**Surface energy, minimum direct gap and ionisation energy of films with (11-20) faces**

The table below lists surface energy, minimum direct gap and ionisation energy for 10 films with (11-20) faces, all calculated with PBE in GPAW 26.7.0.

```
crystal	crystal structure	film	surface energy (J/m²)	minimum direct gap (eV)	ionisation energy (eV)
HgZnTe2(11-20)	R3m	4.5 Å	0.11	1.71	5.286
Sn2TeSe(11-20)	R-3m	4.4 Å	0.14	1.19	4.779
InAuTe2(11-20)	P3m1	6.9 Å	0.16	0.85	5.076
Na3ICl2(11-20)	P-3m1	8.5 Å	0.21	3.37	5.651
Zn2Hg2SeS3(11-20)	P3m1	8.2 Å	0.24	1.34	5.869
AlGa3SbAs3(11-20)	P3m1	8.3 Å	0.44	1.36	5.068
AlGa2Sb3(11-20)	P3m1	8.8 Å	0.47	1.00	4.662
RbYS2(11-20)	R-3m	8.2 Å	0.54	2.51	4.488
CaAl2SiPb(11-20)	P3m1	8.7 Å	0.54	0.40	3.715
In2CS(11-20)	R3m	11.5 Å	0.72	0.35	4.755
```

In general, a higher ionisation energy goes with a lower surface energy in this table. Compare Zn2Hg2SeS3(11-20) with Sn2TeSe(11-20): Zn2Hg2SeS3(11-20) has the higher ionisation energy, 5.869 eV against 4.779 eV, while its surface energy of 0.24 J/m² is higher than the 0.14 J/m² of Sn2TeSe(11-20). Between Sn2TeSe(11-20) and In2CS(11-20) there is little difference in ionisation energy (4.779 eV vs. 4.755 eV), but a clear one in surface energy (0.14 J/m² vs. 0.72 J/m²). Mean ionisation energy: 4.482 eV for the 3 crystals that contain aluminium, 5.129 eV for all the others.